Using Quantum ESPRESSO 7.5 with PBE, formation energies were calculated for 10 crystals of space group P4/mmm. The table gives the results. The column for mean atomic mass is taken from the formula of each crystal.

```
crystal      mean atomic mass (u)  formation energy (eV/atom)
Sr2ZrTiO6                   41.03                       −3.18
LuYAl2O6                    41.38                       −3.14
Ba3Ti2NbO9                  49.64                       −3.02
SrLi2TaNbO7                 40.61                       −2.75
La2TiRuO6                   52.28                       −2.64
Cs2BrCl                     95.29                       −1.91
BaCa2PbSe                  100.73                       −0.90
MgZnNiAu                    86.34                       −0.29
Ni2HgSi                     86.52                       −0.18
AuPt                       196.03                        0.08
```

In general, formation energy and mean atomic mass go up together here, with a few departures. Compare SrLi2TaNbO7 with LuYAl2O6. The formation energy of SrLi2TaNbO7 is −2.75 eV/atom, that of LuYAl2O6 −3.14 eV/atom, and yet the mean atomic mass of SrLi2TaNbO7 (40.61 u) is lower than that of LuYAl2O6 (41.38 u).